Below are the lattice parameter c and degree of spin polarisation near the Fermi level of 9 crystals of space group R32, all calculated in VASP 6.6.1 at the PBE level.

| crystal | c (Å) | degree of spin polarisation (%) |
|---|---|---|
| CaZrRu2O6 | 12.261 | 64.14 |
| CaTiRu2O6 | 12.669 | 41.13 |
| Ti2NbPbO6 | 12.721 | 28.30 |
| LiCuPt2O6 | 13.500 | 20.19 |
| VInO3 | 14.086 | 98.52 |
| LaNi2BO6 | 14.792 | 55.27 |
| LiVC2O6 | 16.172 | 100.00 |
| LiMnC2O6 | 16.257 | 100.00 |
| LiTiC2O6 | 16.284 | 100.00 |

Broadly, lattice parameter c and degree of spin polarisation near the Fermi level rise together, so a larger lattice parameter c usually means a higher degree of spin polarisation near the Fermi level. LiCuPt2O6 goes against this: its lattice parameter c is larger than that of CaZrRu2O6 (13.500 Å against 12.261 Å), yet its degree of spin polarisation near the Fermi level is lower (20.19 % against 64.14 %). The 3 crystals that contain carbon average 100.00 % in degree of spin polarisation near the Fermi level, the others 51.26 %.